# Mean nearest-neighbour distance, band gap and ionisation energy in a set of films with (10-10) faces

We used SIESTA with WC to calculate the mean nearest-neighbour distance, band gap and ionisation energy of 12 films with (10-10) faces. The table shows what came out.

```
crystal,crystal structure,film,mean nearest-neighbour distance (Å),band gap (eV),ionisation energy (eV)
ZnSnF6(10-10),R-3,7.6 Å,1.96,1.73,7.97
Na2LiF3(10-10),P-3m1,8.2 Å,2.05,5.32,6.41
ZnS(10-10),wurtzite,6.6 Å,2.27,2.64,6.00
ZnO(10-10),–,"11 Å, Zn at the surface",1.93,1.10,5.99
Cd3Se2S(10-10),–,"11 Å, S at the surface",2.54,1.38,5.92
CdS(10-10),P6_3mc,3.6 Å,2.46,2.11,5.84
CdSe(10-10),wurtzite,14.9 Å,2.61,1.16,5.74
Zn3CdO4(10-10),–,"11 Å, Cd at the surface",1.98,0.63,5.30
HgS(10-10),wurtzite,3.6 Å,2.48,1.40,5.27
MgZn3O4(10-10),–,"11 Å, Mg at the surface",1.94,1.39,5.17
Cd3TeSe2(10-10),–,"11 Å, Te at the surface",2.65,0.80,5.01
CdSn2Te3(10-10),P-3m1,3.9 Å,2.86,0.32,4.48
```

Most of the time, the crystals whose band gap is larger are also the ones whose ionisation energy is higher. This does not hold for HgS(10-10) and ZnO(10-10), though: the band gap of HgS(10-10) is larger (1.40 eV compared with 1.10 eV), yet its ionisation energy is lower than that of ZnO(10-10) (5.27 eV compared with 5.99 eV). Likewise, for ZnS(10-10) and ZnSnF6(10-10) the band gap is larger for ZnS(10-10) (2.64 eV against 1.73 eV), but the ionisation energy does not go along with it: 6.00 eV for ZnS(10-10) is lower than 7.97 eV for ZnSnF6(10-10). Of all the crystals in the table, Na2LiF3(10-10) has the largest band gap (5.32 eV) and CdSn2Te3(10-10) the smallest (0.32 eV). On average, the band gap is 1.07 eV for the 6 crystals that contain cadmium and 2.26 eV for the rest.